# Crystals that contain magnesium and their calculated band gaps

The band gaps of the 10 crystals that contain magnesium in the following table are calculated values, obtained with HSE06 as implemented in VASP 6.6.1. Each structure entered these calculations after a prior relaxation with r2SCAN. Unlike the other columns, the mean atomic mass is derived from the formula rather than calculated.

```
crystal,structure,band gap (eV),mean atomic mass (u)
MgBi2O6,Cmmm,0.28,59.81
MgZnSe2,P-6m2,1.00,61.91
MgZn2PbTe4,P-4m2,1.38,109.08
MgGeAs2,I-42d,1.52,61.69
Mg3Pb3Se4S2,P4mm,1.55,89.54
MgZn2Se3,P3m1,2.65,65.33
MgZn2Se2S,Imm2,2.90,57.51
Mg5CdO6,P4/mmm,2.99,27.49
Mg4AsBr3Cl2,P-62m,2.99,48.28
Mg5Zn2O7,Immm,4.43,26.02
```

Among the entries, Mg5Zn2O7 has the largest band gap at 4.43 eV, while MgBi2O6 has the smallest, at 0.28 eV. There is a general tendency for the mean atomic mass to be lower in crystals whose band gap is larger. The tendency does not hold for every pair. Mg3Pb3Se4S2 has the larger band gap (1.55 eV against 0.28 eV for MgBi2O6), yet its mean atomic mass of 89.54 u is higher than that of MgBi2O6, at 59.81 u. The comparison of MgZn2Se3 with MgGeAs2 yields an exception too, because the band gap of MgZn2Se3 is larger (2.65 eV against 1.52 eV) and yet its mean atomic mass is higher, 65.33 u as opposed to 61.69 u for MgGeAs2.

The calculations do not establish that each of these crystals can be made, and some of them have so far existed only on paper.